### Calculated minimum direct gaps of crystals of three elements

Calculations with PBEsol+D3(BJ), carried out in GPAW 26.7.0, provide the minimum direct gaps of the 8 crystals of three elements listed in the table below. The calculations were performed on crystal structures that had first been relaxed with HSE06+D3. It should be kept in mind that the mean atomic mass follows from the formula and is therefore not an outcome of the calculations.

```
crystal  structure  mean atomic mass (u)  minimum direct gap (eV)
H3SeC4      P2_1/c                    16                    2.570
InGeTe3        R-3                   114                    0.575
TeH3C4      P2_1/c                    22                    2.189
H3C4O       P2_1/c                     8                    3.030
H2C7S6         P-1                    19                    1.210
H3C4S       P2_1/c                    10                    2.793
Te6H2C7        P-1                    57                    0.579
ZnH6C2      P2_1/c                    11                    4.427
```

On the whole, the mean atomic mass is lower where the minimum direct gap is larger. TeH3C4 departs from this tendency: its minimum direct gap is larger than that of H2C7S6 (2.189 eV against 1.210 eV), yet its mean atomic mass is higher (22 u against 19 u). A mean minimum direct gap of 1.114 eV is found for the 3 crystals that contain tellurium, compared with 2.806 eV for the rest of the table. Although the minimum direct gap of InGeTe3 (0.575 eV) is close to that of Te6H2C7 (0.579 eV), the two differ markedly in mean atomic mass, with 114 u and 57 u. The largest minimum direct gap in the table belongs to ZnH6C2, at 4.427 eV, while the smallest is that of InGeTe3, at 0.575 eV.